The table holds calculated formation energies. It covers 17 crystals that contain ruthenium. The method is PBEsol, and the program is VASP 6.6.1. The column of mean atomic mass comes from the chemical formula alone.

```
crystal,formation energy (eV/atom),mean atomic mass (u)
CuRu (P4/mmm),0.3992,82
FeRu6Sb (P4/mmm),0.1837,98
RuMo (Amm2),0.1701,99
RhRu3 (Cu3Au type),0.0780,102
NiRu3 (P-6m2),0.0688,90
Ni3Ru5Ge4 (Pmm2),-0.0952,81
Ni3PtRu3Ge4 (P3m1),-0.1902,88
NiPd2RuGe2 (P4/nmm),-0.2976,86
AlRu (R-3m),-0.3380,64
Al3Co2Ru (P4/mmm),-0.6236,50
Ti4NbRu5 (P4/m),-0.6465,79
Rb4RuS4 (P-43m),-0.7066,63
Ti3Al3Co2IrRu3 (Imm2),-0.8074,70
Al2RhRu (P4/mmm),-0.9026,64
Ru3WO8 (Pmmm),-1.3605,51
CaRu2PbO6 (I-42m),-1.4659,55
RuSiO4 (I4_1md),-1.9114,32
```

The formation energy ranges from -1.9114 eV/atom for RuSiO4 to 0.3992 eV/atom for CuRu. Crystals with a higher formation energy mostly have a higher mean atomic mass as well. Al3Co2Ru and Al2RhRu are one exception to this. The formation energy of Al3Co2Ru is higher (-0.6236 eV/atom against -0.9026 eV/atom). Its mean atomic mass is lower (50 u against 64 u).